## Calculated minimum optical phonon frequency, elastic constant C13 and elastic constant C12 of crystals of space group R3m

This table holds calculated minimum optical phonon frequency, elastic constant C13 and elastic constant C12 for 10 crystals of space group R3m. The method is MACE-MPA-0, the program MACE 0.3.16.

```json
[
  {"crystal": "CoAuSe2", "min. optical phonon at Γ (cm⁻¹)": 32.03, "C13 (GPa)": 54.0, "C12 (GPa)": 53.31},
  {"crystal": "SiGe6Sn3", "min. optical phonon at Γ (cm⁻¹)": 35.02, "C13 (GPa)": 39.5, "C12 (GPa)": 43.27},
  {"crystal": "Al3In2As3P2", "min. optical phonon at Γ (cm⁻¹)": 37.62, "C13 (GPa)": 41.9, "C12 (GPa)": 52.94},
  {"crystal": "CoNiSi2Bi2", "min. optical phonon at Γ (cm⁻¹)": 47.14, "C13 (GPa)": 86.2, "C12 (GPa)": 86.26},
  {"crystal": "BaMgSO", "min. optical phonon at Γ (cm⁻¹)": 65.28, "C13 (GPa)": 32.3, "C12 (GPa)": 245.33},
  {"crystal": "ScBAsP", "min. optical phonon at Γ (cm⁻¹)": 71.38, "C13 (GPa)": 32.2, "C12 (GPa)": 25.98},
  {"crystal": "Ta2Co9W", "min. optical phonon at Γ (cm⁻¹)": 85.45, "C13 (GPa)": 145.7, "C12 (GPa)": 174.23},
  {"crystal": "Co2NiCu", "min. optical phonon at Γ (cm⁻¹)": 93.15, "C13 (GPa)": 95.1, "C12 (GPa)": 125.69},
  {"crystal": "ScBN2", "min. optical phonon at Γ (cm⁻¹)": 151.90, "C13 (GPa)": 149.9, "C12 (GPa)": 296.92},
  {"crystal": "InBN2", "min. optical phonon at Γ (cm⁻¹)": 180.18, "C13 (GPa)": 90.8, "C12 (GPa)": 329.50}
]
```

A higher elastic constant C12 tends to go with a higher minimum optical phonon frequency. Compare CoAuSe2 with ScBAsP: elastic constant C12 53.31 GPa against 25.98 GPa, minimum optical phonon frequency 32.03 cm⁻¹ against 71.38 cm⁻¹. The elastic constant C12 of CoAuSe2 is higher, and still its minimum optical phonon frequency is lower.